## Table of elastic constant C11 and volume per atom for crystals of three elements

For 8 crystals of three elements, elastic constant C11 and volume per atom were computed with SevenNet-0, using SevenNet, and are collected below.

\begin{tabular}{lrrr}
\hline
crystal & structure & C11 (GPa) & volume per atom (Å³) \\
\hline
Ti3TaC4 & Pm-3m & 542 & 10.5 \\
Zr6C5N & P-3m1 & 413 & 13.0 \\
TaFe8W3 & P3m1 & 355 & 12.4 \\
CaZn2O3 & P3m1 & 137 & 14.2 \\
Ti2CoCu & P4/mmm & 124 & 13.7 \\
MgZnSe2 & P4/mmm & 112 & 20.3 \\
BaInH3 & cubic perovskite & 44 & 16.0 \\
MgMn2Co & F-43m & 34 & 13.5 \\
\hline
\end{tabular}

The largest volume per atom in the table belongs to MgZnSe2 (20.3 Å³), the smallest volume per atom to Ti3TaC4 (10.5 Å³). Crystals with a larger volume per atom tend to have a lower elastic constant C11, though not in every case. Compared with MgMn2Co, CaZn2O3 has a larger volume per atom, 14.2 Å³ against 13.5 Å³, and nevertheless a higher elastic constant C11, 137 GPa against 34 GPa.